**Results for crystals of four elements: density of states near the Fermi level, net spin moment per atom and degree of spin polarisation near the Fermi level**

This table contains density of states near the Fermi level, net spin moment per atom and degree of spin polarisation near the Fermi level of 16 crystals of four elements. The values come from LDA calculations run in FLEUR. Relaxation of the structures had been done separately with PBE.

```
crystal       structure  DOS within 0.2 eV of the Fermi level (states/eV per atom)  net moment per atom (μB)  degree of spin polarisation (%)
CoAuPtSn          F-43m                                                        1.5                      0.38                             71.3
Mn2CdFe4Pb         R-3m                                                        1.4                      1.71                             35.2
Fe4CoNi2Pt         P4mm                                                        1.2                      1.79                             74.0
VFeIrGe           F-43m                                                        0.9                      0.46                             71.5
NaCoCuS2           P3m1                                                        0.8                      0.43                             31.1
MnFeNi3Pd3        P-4m2                                                        0.8                      1.17                             44.1
Fe2Cu2SbAs         P4mm                                                        0.7                      0.70                             16.9
Ga2Fe3Co3Rh2       P4mm                                                        0.7                      1.35                             46.1
ZrInFeAu           P4mm                                                        0.6                      0.29                              3.3
Cu6PdRuN2        P4/mmm                                                        0.6                      0.15                             53.1
Mn2CoSnO6            R3                                                        0.5                      0.90                             87.8
Sr2NbRuO6          I4/m                                                        0.5                      0.06                             28.6
Ba2CoMoO6         Fm-3m                                                        0.5                      0.30                             99.6
La2AlFeO6          I4/m                                                        0.3                      0.47                              9.6
Mn2ZnCdO4        P4/mmm                                                        0.2                      1.22                             49.1
MnCu2SnS4         I-42m                                                        0.2                      0.60                             20.9
```

Of all entries, Ba2CoMoO6 shows the highest degree of spin polarisation near the Fermi level (99.6 %) and ZrInFeAu the lowest (3.3 %). Sorting the entries by degree of spin polarisation near the Fermi level does not produce any clear trend in density of states near the Fermi level. Separating the 6 crystals that contain cobalt from the others gives mean degrees of spin polarisation near the Fermi level of 68.3 % and 33.2 %, respectively. The degree of spin polarisation near the Fermi level of CoAuPtSn (71.3 %) is close to that of VFeIrGe (71.5 %), while their densities of states near the Fermi level are 1.5 states/eV per atom and 0.9 states/eV per atom.